Effective electron mass and mean nearest-neighbour distance for a set of crystals that contain antimony

Each of the 9 crystals that contain antimony below was calculated with PBEsol in Quantum ESPRESSO, and the table gives the resulting effective electron mass and mean nearest-neighbour distance.

| crystal | structure | electron mass (mₑ) | mean nearest-neighbour distance (Å) |
|---|---|---|---|
| Nb4Fe4Sb3As | P-43m | 0.275 | 2.510 |
| GaBSbAs | R3m | 0.295 | 2.221 |
| Sr3SbCl3 | Pm-3m | 0.408 | 3.104 |
| Al2Ga2Sb3P | P-4m2 | 0.172 | 2.562 |
| Al4Sb3As | P-4m2 | 0.155 | 2.599 |
| Cs3Sb | Fm-3m | 0.161 | 3.904 |
| Nb4Fe4SbAs3 | P-43m | 0.286 | 2.457 |
| CsSbF6 | R-3 | 0.886 | 2.065 |
| Li7SbO6 | R3 | 0.668 | 1.917 |

- The largest mean nearest-neighbour distance in the set belongs to Cs3Sb at 3.904 Å, the smallest to Li7SbO6 at 1.917 Å.
- The effective electron mass and the mean nearest-neighbour distance tend to run against each other. A larger effective electron mass usually comes with a smaller mean nearest-neighbour distance.
- One case against the tendency: Sr3SbCl3 has an effective electron mass of 0.408 mₑ and Nb4Fe4Sb3As one of 0.275 mₑ, but the mean nearest-neighbour distance of Sr3SbCl3 (3.104 Å) is larger than that of Nb4Fe4Sb3As (2.510 Å).